Minimum direct gaps in a set of crystals of three elements

For 13 crystals of three elements, the minimum direct gaps were calculated with PBE0@PBE using GPAW 26.7.0, and the results are collected in the table below. Structural relaxation was carried out separately, with r2SCAN+rVV10, before the present calculations were run. Of the quantities tabulated, only the mean atomic mass is obtained from the formula rather than calculated.

```
crystal	structure	minimum direct gap (eV)	mean atomic mass (u)
MgSnO2	P4/nmm	3.539	44
W3MoTe8	P-6m2	1.955	139
AlBN2	Aem2	5.254	16
SrSnBr4	P4/nmm	4.423	88
InBN2	Aem2	3.809	38
Ge2Bi2Te5	P-3m1	1.593	133
ZnSnO2	P4mm	3.274	54
W3MoSe8	P-6m2	2.533	107
GaBN2	P-62m	4.335	27
Ge4TeSe3	Pm	1.728	82
GaBN2	Pmm2	4.449	27
MgSnSe2	P4/nmm	1.840	75
W3MoO8	P-6m2	2.661	65
```

In terms of minimum direct gap, AlBN2 (5.254 eV) and Ge2Bi2Te5 (1.593 eV) mark the two ends of the range. On balance, a higher mean atomic mass goes with a smaller minimum direct gap in this set.

SrSnBr4 and ZnSnO2 illustrate an exception: the mean atomic mass of SrSnBr4 (88 u) is higher than that of ZnSnO2 (54 u), but the minimum direct gap of SrSnBr4 (4.423 eV) is larger than that of ZnSnO2 (3.274 eV). A mean minimum direct gap of 1.759 eV is found for the 3 crystals that contain tellurium, and one of 3.612 eV for those that do not.